Calculated density, formation energy and volume per atom for crystals of space group P6_3/mmc that contain lithium

The density, formation energy and volume per atom shown here were calculated for 15 crystals of space group P6_3/mmc that contain lithium with UPET at the PET-MAD-S 1.6 level.

```
crystal	density (g/cm³)	formation energy (eV/atom)	volume per atom (Å³)
LiAuSe	7.721	-0.55	20.28
Li2MgCd	2.971	-0.10	21.04
Li2Ga	2.923	-0.19	15.83
Li2MgPb	4.505	-0.31	22.61
LiAg3	8.240	-0.11	16.65
CaLi2	1.048	-0.02	28.49
LiAgF2	5.791	-2.17	10.95
LiCdSn	5.906	-0.18	22.31
LiAu3	14.974	-0.33	16.57
Li9Ge4	2.899	-0.38	15.55
LiAuTe	7.655	-0.50	23.97
K2LiAs	2.235	-0.56	29.73
LiCu2Sn	7.006	-0.19	14.98
Li2MgGa	2.371	-0.19	18.89
LiAuS	7.168	-0.58	18.22
```

Knowing the formation energy of a crystal in this table says little about its density.